Table of band gap, mean nearest-neighbour distance and bulk modulus for crystals that contain selenium

The following table gathers 11 crystals that contain selenium, together with their band gap, mean nearest-neighbour distance and bulk modulus as calculated at the LDA level in GPAW 26.7.0.

```
crystal	structure	band gap (eV)	mean nearest-neighbour distance (Å)	bulk modulus (GPa)
ZrSiSe	P4/nmm	0.0	2.65	129.5
WSe3	ReO3 type	0.0	2.43	88.1
Hg4SeS3	P-43m	0.0	2.54	64.5
Pb3SeS2	P-3m1	0.0	2.94	61.7
Hg4Se3S	P-43m	0.0	2.57	59.9
MgPb3Se4	Pm-3m	0.0	2.96	59.8
RbScSe2	R-3m	1.1	2.84	48.5
Li2Se	antifluorite	2.8	2.54	38.7
HfSe2	CdI2 type	0.0	2.64	36.1
Ga2TeSe	P3m1	0.3	2.48	30.8
K2Se	antifluorite	2.1	3.22	20.6
```

The mean nearest-neighbour distance is largest for K2Se, at 3.22 Å, and smallest for WSe3, at 2.43 Å. For this set of crystals, the mean nearest-neighbour distance neither rises nor falls in any recognisable way with the bulk modulus.